### A table of density of states near the Fermi level, basal-plane Drude plasma energy and basal-plane product of resistivity and mean free path for crystals of space group P3m1

The following table gives 7 crystals of space group P3m1 together with their density of states near the Fermi level, basal-plane Drude plasma energy and basal-plane product of resistivity and mean free path, as obtained from PBEsol calculations run in VASP.

```
crystal,DOS within 0.2 eV of the Fermi level (states/eV per atom),basal-plane Drude plasma energy (eV),basal-plane product of resistivity and mean free path (×10⁻¹⁶ Ω m²)
InCuAu2,0.273,6.459,12.27
TaMo2CN2,0.324,4.341,11.99
Cu3AgPt2,0.357,7.532,7.31
TiNbGe,0.770,4.415,10.41
InNi3AuBi,0.434,5.020,11.30
Si5C,0.133,2.218,44.66
InCuAgPd,0.374,6.613,9.56
```

Of all the crystals in the table, TiNbGe has the highest density of states near the Fermi level, at 0.770 states/eV per atom, and Si5C the lowest density of states near the Fermi level, at 0.133 states/eV per atom. If you sort the table by density of states near the Fermi level, you will find that a higher density of states near the Fermi level generally means a smaller basal-plane product of resistivity and mean free path. TiNbGe and Cu3AgPt2 are an example that does not fit. Although the density of states near the Fermi level of TiNbGe is higher (0.770 states/eV per atom, versus 0.357 states/eV per atom for Cu3AgPt2), its basal-plane product of resistivity and mean free path is larger (10.41 ×10⁻¹⁶ Ω m², versus 7.31 ×10⁻¹⁶ Ω m²).